We calculated the minimum direct gaps of 11 crystals that contain tin. The method was PBEsol0, and the program was PySCF. We did not relax the structures again. They had been relaxed with PBE before. Note one point about the mean atomic mass. It is taken from the formula, not calculated.

| crystal | mean atomic mass (u) | minimum direct gap (eV) |
|---|---|---|
| SnPbTe2 (R-3m) | 145.28 | 1.2 |
| SnTe (rock salt) | 123.16 | 0.8 |
| SnPbSe2 (R-3m) | 120.96 | 0.8 |
| SnPb3S4 (P4/mmm) | 108.57 | 1.0 |
| CsSnI2Cl (Pmmm) | 108.17 | 3.1 |
| Ge2Sn2Te3S (Cm) | 99.69 | 1.4 |
| SiSn (zinc blende) | 73.40 | 1.9 |
| Si2Sn (P3m1) | 58.29 | 1.1 |
| GeSnO3 (Amm2) | 47.87 | 4.0 |
| SiSnC2 (P6_3mc) | 42.70 | 4.5 |
| Si2SnC3 (P3m1) | 35.15 | 3.4 |

The table shows a trend. When the mean atomic mass is higher, the minimum direct gap is mostly smaller. Si2Sn and CsSnI2Cl are a counterexample. With 108.17 u against 58.29 u, CsSnI2Cl has the higher mean atomic mass. But its minimum direct gap is larger: 3.1 eV, against 1.1 eV for Si2Sn.